## Screening niobium vacancies by maximum shift of a host atom and outward shift of the neighbours

The maximum shift of a host atom and outward shift of the neighbours shown below for 11 niobium vacancies were calculated with PBEsol, with every run done in VASP.

| crystal | crystal structure | defect | max. shift of a host atom (Å) | mean outward shift of neighbours (Å) |
|---|---|---|---|---|
| NbCu3Se2S2 | Cmm2 | Nb vacancy, cell of 31 atoms | 0.221 | −0.134 |
| Nb2CN | R-3m | Nb vacancy, cell of 27 atoms | 0.144 | 0.041 |
| TaNbRu6 | P4/mmm | Nb vacancy, cell of 31 atoms | 0.115 | −0.086 |
| Nb2PdSe3S3 | – | Nb vacancy (next to 4 S and 3 Se), sheet, cell of 26 atoms | 1.437 | 0.017 |
| TaNbAsP | Cm | Nb vacancy (next to 4 As and 2 P), cell of 35 atoms | 0.142 | −0.068 |
| YNbB4 | Pmmm | Nb vacancy, cell of 23 atoms | 0.070 | 0.036 |
| Ta2Nb4AsP5 | Cm | Nb vacancy (site 2 of 4), cell of 35 atoms | 0.084 | −0.043 |
| NbCu3S4 | P-43m | Nb vacancy, cell of 31 atoms | 0.156 | −0.143 |
| TaNb5C2N4 | Cm | Nb vacancy (site 5 of 5), cell of 23 atoms | 0.120 | 0.069 |
| LiNbO2 | P6_3/mmc | Nb vacancy, cell of 31 atoms | 0.108 | 0.054 |
| BaNbO3 | cubic perovskite | Nb vacancy, cell of 39 atoms | 0.174 | 0.153 |

The maximum shift of a host atom and the outward shift of the neighbours appear to vary independently here. Averaged over the 3 crystals that contain sulfur, the maximum shift of a host atom is 0.605 Å. For the remaining crystals the mean is 0.120 Å. Of all the crystals in the table, the Nb vacancy in Nb2PdSe3S3 has the largest maximum shift of a host atom (1.437 Å) and the Nb vacancy in YNbB4 has the smallest maximum shift of a host atom (0.070 Å).